# Calculated maximum atomic spin moments of crystals that contain nickel

For 19 crystals that contain nickel, this entry gives maximum atomic spin moments as obtained from r2SCAN calculations in VASP 6.6.1. All structures were first relaxed with PBE. The mean atomic mass is not a calculated result. It follows from the chemical formula.

```
crystal      structure  mean atomic mass (u)  max. spin moment of an atom (μB)
Ni3Pt2          I4/mmm                 113.2                              0.83
NiPd            P4/nmm                  82.6                              0.85
Ni2Pd        CdI2 type                  74.6                              0.86
Co2NiPd           Pmm2                  70.7                              2.03
Fe2CoNi3Pd2       Pmm2                  69.9                              3.32
MgMnNi4Sn2      P4/mmm                  68.9                              3.92
Ni4Pd             R-3m                  68.2                              0.84
FeNiGe        P6_3/mmc                  62.4                              2.85
MnFeNi2Ge2       P-3m1                  62.2                              3.64
FeNi3             Pmmn                  58.0                              3.11
Fe8Co7Ni        P4/mmm                  57.4                              3.07
Fe4Co3Ni        P4/mmm                  57.4                              3.05
CdNiO2            R-3m                  50.8                              1.64
Ni4N             Pm-3m                  49.8                              0.82
Mn3CoNi2P3        Amm2                  48.2                              3.31
Mn3NiN           P-4m2                  47.5                              3.43
La2AlNiO6         C2/m                  45.9                              0.92
NiO          NiAs type                  37.3                              1.54
MgNiF4            Cmmm                  26.5                              1.78
```

The maximum atomic spin moment ranges from 0.82 μB for Ni4N to 3.92 μB for MgMnNi4Sn2. No clear relation between maximum atomic spin moment and mean atomic mass appears in this table. Close in maximum atomic spin moment at 0.83 μB and 0.84 μB, Ni3Pt2 and Ni4Pd stand well apart in mean atomic mass, at 113.2 u and 68.2 u.